For 9 crystals of the WC type, the lattice parameter c and volume per atom were calculated with PET-MAD-S 1.6 in UPET 0.3.1. The values are given below.

```
crystal  c (Å)  volume per atom (Å³)
PtRu      4.41                14.372
TaP       3.32                15.709
InAg      4.56                20.652
TiNb      4.84                18.125
TiRu      3.87                15.038
ZrAl      5.01                19.209
TaN       2.87                10.736
TaAs      3.48                17.348
LiPt      4.20                13.710
```

The volume per atom ranges from 10.736 Å³ for TaN to 20.652 Å³ for InAg. As a rule, the volume per atom rises with the lattice parameter c in this table. PtRu and TaAs run against this. PtRu has the larger lattice parameter c (4.41 Å against 3.48 Å), but its volume per atom, 14.372 Å³, is smaller than the 17.348 Å³ of TaAs. An exception is also observed between LiPt and TaP. With lattice parameter c values of 4.20 Å and 3.32 Å, the larger lattice parameter c belongs to LiPt. However, the volume per atom of LiPt (13.710 Å³) is smaller than that of TaP (15.709 Å³). A steady rise in the volume per atom is found down the group in TaN 10.736 Å³, TaP 15.709 Å³, TaAs 17.348 Å³.